# Table of outward shift of the neighbours and maximum shift of a host atom for point defects in crystals that contain titanium

For 13 point defects in crystals that contain titanium, the table gives the outward shift of the neighbours and maximum shift of a host atom as calculated with PBEsol in Quantum ESPRESSO.

| crystal | crystal structure | defect | mean outward shift of neighbours (Å) | max. shift of a host atom (Å) |
|---|---|---|---|---|
| Ti3WC4 | R-3m | W vacancy, cell of 31 atoms | 0.02 | 0.1 |
| TiSe2 | – | Se-on-Ti antisite, sheet, cell of 36 atoms | 0.04 | 0.1 |
| SrTiO3 | cubic perovskite | Sr-on-Ti antisite, cell of 40 atoms | 0.16 | 0.2 |
| Ba2TiPbO6 | Fm-3m | O vacancy, cell of 29 atoms | -0.14 | 0.5 |
| Ti3InN4 | Pm-3m | Ti-on-In antisite, cell of 32 atoms | -0.06 | 0.1 |
| TiSi | Cmmm | Ti vacancy, cell of 31 atoms | -0.06 | 0.1 |
| TiNbB4 | P6/mmm | Ti vacancy, cell of 23 atoms | -0.03 | 0.0 |
| ZrTiSi4 | F222 | Si vacancy (next to 9 Si, 3 Ti and 2 Zr), cell of 35 atoms | -0.09 | 1.3 |
| TiAlIrRu | Cmm2 | Ir-on-Ru antisite, +3.6% biaxial strain in the (110) plane, cell of 32 atoms | 0.02 | 0.0 |
| Hf3TiC2N2 | R3m | N-on-C antisite (next to 3 Hf and 3 Ti), cell of 32 atoms | 0.01 | 0.0 |
| TiSiO4 | Cmmm | Si vacancy, cell of 23 atoms | 0.23 | 0.5 |
| HfTi3O8 | Immm | Ti vacancy (site 1 of 2), cell of 35 atoms | 0.18 | 0.3 |
| BaTiO3 | P4mm | O vacancy (next to 2 Ti), cell of 29 atoms | 0.10 | 0.1 |

In this table, the maximum shift of a host atom and the outward shift of the neighbours are not related in any clear way. Of the crystals in the table, the Si vacancy in TiSiO4 has the largest outward shift of the neighbours, 0.23 Å, and the O vacancy in Ba2TiPbO6 the smallest outward shift of the neighbours, -0.14 Å. The 5 crystals that contain oxygen have a mean outward shift of the neighbours of 0.11 Å, the others one of -0.02 Å.